**Point defects in crystals that contain titanium compared by change in volume per atom, distance to the site's neighbours and density of states near the Fermi level**

These 11 point defects in crystals that contain titanium are listed with their change in volume per atom, distance to the site's neighbours and density of states near the Fermi level, which we calculated with PBE+D3(BJ) in VASP 6.6.1.

| crystal | crystal structure | defect | change in volume (%) | mean distance to neighbours (Å) | DOS within 0.4 eV of the Fermi level (states/eV per atom) |
|---|---|---|---|---|---|
| HfTiSn2S8 | Cm | Sb-doped, cell of 24 atoms | 0.510 | 2.58 | 0.1 |
| TiPtS4 | P-3m1 | Ga-doped, cell of 24 atoms | -0.887 | 2.46 | 0.2 |
| TiPt2Se6 | P-3m1 | P-doped, cell of 36 atoms | -1.010 | 2.38 | 0.3 |
| TiSeS | P3m1 | 16.7% Sb | 1.265 | 2.92 | 0.3 |
| TiSnSe4 | P-3m1 | 6.25% Bi | 0.956 | 3.09 | 0.4 |
| HfTi4Se10 | P-3m1 | 3.33% Sb | 0.166 | 2.79 | 0.4 |
| TiSe2 | CdI2 type | Nb-doped, −3.6% biaxial strain in the (0001) plane, cell of 27 atoms | 0.496 | 2.56 | 0.4 |
| TiMoS4 | P-6m2 | Nb-doped, cell of 24 atoms | 0.718 | 2.45 | 0.4 |
| ZrTiSe4 | P2/m | 6.25% Bi, −1.5% biaxial strain in the (100) plane | 1.904 | 3.00 | 0.4 |
| TiWTe2S2 | P-6m2 | Sb-doped, cell of 24 atoms | -0.160 | 2.87 | 0.5 |
| TiPd2Te4Se2 | P3m1 | P-doped, cell of 36 atoms | -1.073 | 2.41 | 0.5 |

TiSnSe4 with 6.25% Bi has the largest distance to the site's neighbours in the table, 3.09 Å, while P-doped TiPt2Se6 has the smallest, 2.38 Å. On the whole, the crystals with a larger change in volume per atom are also the ones with a larger distance to the site's neighbours. Take Nb-doped TiMoS4 and Sb-doped TiWTe2S2: the change in volume per atom is larger for Nb-doped TiMoS4 (0.718 % against -0.160 %), but the distance to the site's neighbours is smaller (2.45 Å against 2.87 Å).